Calculated volume per atom, density and formation energy of crystals of space group C2/m that contain tellurium

Calculations with PBEsol in VASP provide the volume per atom, density and formation energy of 8 crystals of space group C2/m that contain tellurium, which are set out in the table below.

```
crystal       volume per atom (Å³)  density (g/cm³)  formation energy (eV/atom)
CdPb5Te6                      32.4            8.172                     -0.3468
In2BiSbTe4                    31.5            7.065                     -0.2024
ZnPb4Te5                      31.1            8.185                     -0.3018
NbSn2Te6                      29.3            6.910                     -0.1982
Sn2TeSe                       28.6            6.443                     -0.3588
Ge3Sb2Te3Se3                  26.4            6.184                     -0.1168
Zn3Te2Se                      21.3            6.891                     -0.2305
Sr2ZnTeO6                     12.6            6.133                     -2.1218
```

No clear relation between the formation energy and the volume per atom emerges from these results. The 3 crystals that contain zinc have a mean formation energy of -0.8847 eV/atom, while the remaining ones have a mean of -0.2446 eV/atom.

It should be kept in mind that such calculations do not establish whether every one of these crystals can be synthesised, and some are known only as hypothetical structures.